**Crystals of the CsCl type compared by basal-plane product of resistivity and mean free path and c-axis Drude plasma energy**

This table covers 7 crystals of the CsCl type. For each, it gives the basal-plane product of resistivity and mean free path and c-axis Drude plasma energy, calculated with PBE in VASP 6.6.1.

| crystal | basal-plane product of resistivity and mean free path (×10⁻¹⁶ Ω m²) | c-axis Drude plasma energy (eV) |
|---|---|---|
| ScRu | 6.33 | 7.36 |
| AuMo | 5.13 | 6.36 |
| CaAg | 9.40 | 6.31 |
| CuPd | 9.70 | 5.66 |
| AlRh | 17.10 | 4.84 |
| AlIr | 23.19 | 4.32 |
| AlCo | 17.04 | 3.97 |

- The highest c-axis Drude plasma energy in the table belongs to ScRu (7.36 eV). The lowest c-axis Drude plasma energy belongs to AlCo (3.97 eV).
- The c-axis Drude plasma energy largely runs against the basal-plane product of resistivity and mean free path. Crystals with a larger basal-plane product of resistivity and mean free path mostly show a lower c-axis Drude plasma energy.
- An exception is ScRu. Its basal-plane product of resistivity and mean free path of 6.33 ×10⁻¹⁶ Ω m² is larger than the 5.13 ×10⁻¹⁶ Ω m² of AuMo. Its c-axis Drude plasma energy of 7.36 eV is higher than the 6.36 eV of AuMo.
- In the series AlCo 3.97 eV, AlRh 4.84 eV, AlIr 4.32 eV, one element moves down its group. The c-axis Drude plasma energy does not change in one direction.